# The volume per atom, density and Fermi velocity of crystals that contain silicon from calculation

Calculations with VASP 6.6.1 at the PBE level supply the volume per atom, density and Fermi velocity of the 8 crystals that contain silicon assembled in the table.

<table>
<tr><th>crystal</th><th>structure</th><th>volume per atom (Å³)</th><th>density (g/cm³)</th><th>mean Fermi velocity (×10⁵ m/s)</th></tr>
<tr><td>CdSiAs2</td><td>R3m</td><td>25.719</td><td>4.686</td><td>3.7</td></tr>
<tr><td>ZrSi</td><td>Cmmm</td><td>18.206</td><td>5.441</td><td>4.3</td></tr>
<tr><td>NbNiSi2</td><td>I-4m2</td><td>13.609</td><td>6.338</td><td>4.2</td></tr>
<tr><td>ZnSiBi2</td><td>R3m</td><td>31.957</td><td>6.644</td><td>4.9</td></tr>
<tr><td>CoPdSiGe</td><td>Pmm2</td><td>13.704</td><td>8.060</td><td>3.5</td></tr>
<tr><td>CoWSi2</td><td>P4/mmm</td><td>12.617</td><td>9.836</td><td>4.5</td></tr>
<tr><td>TaSiGe</td><td>I4mm</td><td>15.613</td><td>9.986</td><td>7.6</td></tr>
<tr><td>Pt2SiGe</td><td>Pmm2</td><td>17.375</td><td>11.729</td><td>5.6</td></tr>
</table>

On the whole, the density and the Fermi velocity rise together: where the density is higher, the Fermi velocity is usually higher too. One departure from the trend concerns CoPdSiGe and ZrSi. Although the density of CoPdSiGe is higher, at 8.060 g/cm³ compared with 5.441 g/cm³, its Fermi velocity is lower, 3.5 ×10⁵ m/s against 4.3 ×10⁵ m/s.